This table holds 12 crystals of space group C2/m. Each row gives the shear modulus, longitudinal speed of sound and bulk modulus, calculated with PET-OMat-S in UPET.

<table>
<tr><th>crystal</th><th>shear modulus (GPa)</th><th>longitudinal speed of sound (km/s)</th><th>bulk modulus (GPa)</th></tr>
<tr><td>Cs3LaLu2S6</td><td>23</td><td>3.77</td><td>40.30</td></tr>
<tr><td>Cd5PbS6</td><td>29</td><td>4.06</td><td>61.16</td></tr>
<tr><td>Sr3CdFe2O6</td><td>47</td><td>5.25</td><td>86.90</td></tr>
<tr><td>Mn2Fe3</td><td>75</td><td>5.80</td><td>175.42</td></tr>
<tr><td>Hf5NbN6</td><td>127</td><td>5.80</td><td>260.15</td></tr>
<tr><td>ZrHf2WC4</td><td>181</td><td>6.48</td><td>253.76</td></tr>
<tr><td>CrMo3N2</td><td>119</td><td>6.90</td><td>261.31</td></tr>
<tr><td>ZrNbN2</td><td>102</td><td>7.19</td><td>256.61</td></tr>
<tr><td>Mo3Si4Ge2</td><td>146</td><td>7.30</td><td>183.66</td></tr>
<tr><td>TaV2CrC4</td><td>164</td><td>7.52</td><td>250.89</td></tr>
<tr><td>TiNb2VO8</td><td>80</td><td>7.72</td><td>187.46</td></tr>
<tr><td>Cr6C5</td><td>142</td><td>8.07</td><td>205.71</td></tr>
</table>

ZrHf2WC4 has the highest shear modulus in the table, at 181 GPa. Cs3LaLu2S6 has the lowest, at 23 GPa. The bulk modulus and the shear modulus tend to rise together. A higher bulk modulus usually goes with a higher shear modulus. An exception is CrMo3N2 against TaV2CrC4: CrMo3N2 has the higher bulk modulus of the two (261.31 GPa against 250.89 GPa), yet its shear modulus of 119 GPa is lower than that of TaV2CrC4 (164 GPa). Compare ZrHf2WC4 with ZrNbN2. The bulk modulus is almost equal (253.76 GPa and 256.61 GPa). The shear modulus is not (181 GPa and 102 GPa).